**The density and transverse speed of sound of crystals that contain indium**

In the following table you will find 7 crystals that contain indium together with their density and transverse speed of sound. All of these numbers were calculated with PET-OMAD-S in UPET. Not all of these crystals are known to be makeable, and calculations of this kind cannot settle that. Some exist only on paper.

```
crystal       structure  density (g/cm³)  transverse speed of sound (km/s)
InCuAu2            P3m1             14.0                              1.26
GaInSe2          P4/mmm              6.3                              1.77
GaIn4Sb3P2           Cm              5.4                              2.05
AlIn3As4          I-42m              5.2                              2.25
Ga2In3As3P2         R3m              5.1                              2.43
GaInN2              R3m              6.6                              3.21
Sc3AlGaIn3N8         Cm              6.4                              4.12
```

In this table I see no clear relation between the density and the transverse speed of sound. Of all the crystals here, InCuAu2 has the highest density (14.0 g/cm³), while Ga2In3As3P2 has the lowest (5.1 g/cm³). Compare GaInSe2 with Sc3AlGaIn3N8. With 6.3 g/cm³ and 6.4 g/cm³, the two are almost alike in density, yet the transverse speed of sound is 1.77 km/s for GaInSe2 and 4.12 km/s for Sc3AlGaIn3N8.